We consider 12 crystals of space group Cm. Their mean nearest-neighbour distance, effective hole mass and formation energy were calculated with VASP at the PBE level and are listed below.

```
crystal     mean nearest-neighbour distance (Å)  hole mass (mₑ)  formation energy (eV/atom)
Ga8As7P                                   2.462             0.1                      -0.354
AlGa4As5                                  2.483             0.1                      -0.375
Al5Ga3As7P                                2.458             0.2                      -0.444
Zn3Cd5Se8                                 2.560             0.2                      -0.640
ScIn5N6                                   2.160             0.2                      -0.194
Bi3SbTe5Se                                3.017             0.2                      -0.226
B6PN5                                     1.604             0.3                      -0.731
YAl3P2N2                                  2.077             0.5                      -0.902
MgZnCdO3                                  2.028             0.6                      -1.692
TaNbS5                                    2.282             1.0                      -0.683
Y3AlO6                                    2.028             1.4                      -3.279
Li2TaNbO6                                 1.912             1.7                      -2.593
```

The 3 crystals that contain oxygen have a mean effective hole mass of 1.2 mₑ, while the others have one of 0.3 mₑ. On the whole, the crystals with the higher formation energy are those with the smaller effective hole mass. An exception is ScIn5N6. Its formation energy of -0.194 eV/atom exceeds the -0.375 eV/atom of AlGa4As5, but its effective hole mass, 0.2 mₑ, is larger than that of AlGa4As5, 0.1 mₑ. Likewise, TaNbS5 has a higher formation energy than YAl3P2N2, -0.683 eV/atom as opposed to -0.902 eV/atom, but its effective hole mass of 1.0 mₑ is larger than that of YAl3P2N2, which is 0.5 mₑ.